Computed defect formation energy and maximum gap near the Fermi level across point defects in crystals that contain indium

The table below lists the defect formation energy and maximum gap near the Fermi level of 11 point defects in crystals that contain indium, all calculated with PBEsol in CP2K.

```
crystal      crystal structure                                               defect  defect formation energy (eV)  max. gap near the Fermi level (eV)
Al3Ga2InAs6                 Cm    In-on-Al antisite (site 3 of 3), cell of 24 atoms                          0.61                                 0.5
GaInTeSe                     –                  Ga vacancy, sheet, cell of 35 atoms                          1.00                                 0.4
GaIn3S6                     R3                    In interstitial, cell of 31 atoms                          1.32                                 0.2
YSc2In2N5                   Cm  N vacancy (next to 3 In and 3 Sc), cell of 29 atoms                          2.37                                 0.5
Sc2GaInO6                P-3m1                  Ga-on-Sc antisite, cell of 30 atoms                          3.87                                 2.0
Ga3InO6                     Cm            O vacancy (site 4 of 6), cell of 29 atoms                          4.19                                 1.7
In2SiGeO7                   Cm            O vacancy (site 4 of 5), cell of 32 atoms                          5.07                                 1.5
InBiO3                     R32                         In vacancy, cell of 29 atoms                          5.20                                 0.9
BaInBO3F2                P-62c                          B vacancy, cell of 47 atoms                         10.45                                 2.4
Mg2Al3InO8                R-3m                         Al vacancy, cell of 27 atoms                         11.76                                 2.8
AlGaIn2O6                   R3                         Al vacancy, cell of 39 atoms                         12.20                                 2.0
```

Of all the entries, the Al vacancy in Mg2Al3InO8 shows the largest maximum gap near the Fermi level (2.8 eV) and the In interstitial in GaIn3S6 the smallest (0.2 eV). There is a general tendency for the maximum gap near the Fermi level to be larger where the defect formation energy is higher, with some exceptions.

One pair that goes against the trend is the In vacancy in InBiO3 and the Ga-on-Sc antisite in Sc2GaInO6. The defect formation energy is 5.20 eV for the In vacancy in InBiO3 and 3.87 eV for the Ga-on-Sc antisite in Sc2GaInO6, while the maximum gap near the Fermi level is 0.9 eV and 2.0 eV, so the maximum gap near the Fermi level of the In vacancy in InBiO3 is smaller despite its higher defect formation energy. A further case that does not fit is the In interstitial in GaIn3S6 compared with the In-on-Al antisite in Al3Ga2InAs6: even with the higher defect formation energy of the two, 1.32 eV against 0.61 eV, the In interstitial in GaIn3S6 shows a smaller maximum gap near the Fermi level of 0.2 eV, while the In-on-Al antisite in Al3Ga2InAs6 sits at 0.5 eV. The mean maximum gap near the Fermi level is 1.9 eV over the 7 crystals that contain oxygen and 0.4 eV over the others. All defects here are neutral, with energies given for atoms exchanged with the pure elements.